**Calculated change in volume per atom and distance to the site's neighbours of point defects in crystals that contain indium**

For 7 point defects in crystals that contain indium, change in volume per atom and distance to the site's neighbours were calculated with PBEsol, using the unnamed plane-wave code.

| crystal | crystal structure | defect | change in volume (%) | mean distance to neighbours (Å) |
|---|---|---|---|---|
| InAs | zinc blende | 6.25% B | −4.25 | 2.150 |
| InCuSe2 | I-42d | Pt-doped, cell of 32 atoms | −1.95 | 2.448 |
| InNi3 | Cu3Au type | Al-doped, cell of 32 atoms | −1.52 | 2.524 |
| Al2Ga2InAs5 | R3m | Sn-doped, cell of 40 atoms | 1.39 | 2.613 |
| In3CuAs2Te2 | P-4m2 | Mn-doped, cell of 32 atoms | 1.59 | 2.663 |
| InCuTe2 | I-42d | 12.5% Bi | 0.66 | 2.730 |
| Zr6In2Co | P-62m | 25% Mg | −0.24 | 3.093 |

Where the change in volume per atom is larger, the distance to the site's neighbours is usually larger too. Sn-doped Al2Ga2InAs5 does not fit this trend. Its change in volume per atom is larger than that of Zr6In2Co with 25% Mg (1.39 % against −0.24 %), yet its distance to the site's neighbours is smaller (2.613 Å against 3.093 Å). Distance to the site's neighbours ranges from 2.150 Å for InAs with 6.25% B to 3.093 Å for Zr6In2Co with 25% Mg.